Distance to the site's neighbours and substitution energy of selenium-doped crystals

In the table that follows, each of 9 selenium-doped crystals is listed with its distance to the site's neighbours and substitution energy, as calculated in MACE 0.3.16 with MACE-MPA-0.

| crystal | crystal structure | defect | mean distance to neighbours (Å) | substitution energy (eV) |
|---|---|---|---|---|
| Ag3AsS4 | Pmn2_1 | Se-doped, cell of 32 atoms | 2.5997 | 0.043 |
| GaS | – | Se-doped, sheet, cell of 36 atoms | 2.4674 | 0.173 |
| NbP | I4_1md | Se-doped, cell of 36 atoms | 2.5652 | 1.238 |
| LaCl3 | P6_3/m | Se-doped, cell of 24 atoms | 3.3583 | 2.259 |
| BaSrCl2F2 | Imma | Se-doped, cell of 24 atoms | 3.2904 | 2.656 |
| KZn2BCl2O3 | R32 | Se-doped, cell of 36 atoms | 2.2732 | 2.904 |
| RuO2 | P4_2/mnm | Se-doped, cell of 24 atoms | 2.2731 | 3.036 |
| TaNbN2 | Pmm2 | Se-doped, cell of 24 atoms | 2.4281 | 4.496 |
| SiO2 | C2/c | Se-doped, cell of 24 atoms | 1.8498 | 8.425 |

Broadly speaking, the crystals with a higher substitution energy are those with a smaller distance to the site's neighbours, though the link is a tendency rather than a rule. Se-doped BaSrCl2F2 and Se-doped GaS go against this tendency. Se-doped BaSrCl2F2 has the higher substitution energy (2.656 eV against 0.173 eV), yet its distance to the site's neighbours is larger: 3.2904 Å against 2.4674 Å. The distance to the site's neighbours ranges from 1.8498 Å for Se-doped SiO2 up to 3.3583 Å for Se-doped LaCl3. The defect energies are for neutral defects, with atoms exchanged with the pure elements.